Listed here are 8 crystals of space group Immm that contain oxygen together with their band gaps, as calculated in VASP 6.6.1 at the HSE06 level. Unlike the other columns, the mean atomic mass is fixed by the formula and was not calculated.

```
crystal    mean atomic mass (u)  band gap (eV)
HfPb3O8                    77.3          1.535
Y2TaN3O                    59.5          1.173
SiSnPb2O8                  57.4          1.680
Hf2SiSnO8                  52.6          3.817
ZrSn3O8                    47.9          3.624
TiSn3O8                    44.3          3.816
SiGe2SnO8                  35.0          4.177
AlO                        21.5          2.983
```

As a rule, though not always, a larger band gap comes with a lower mean atomic mass. Hf2SiSnO8 and AlO run against this trend. The band gap of Hf2SiSnO8 is larger (3.817 eV versus 2.983 eV), while its mean atomic mass is higher (52.6 u versus 21.5 u). Among the 5 crystals that contain tin, the band gap averages 3.423 eV. Among the remaining crystals it averages 1.897 eV.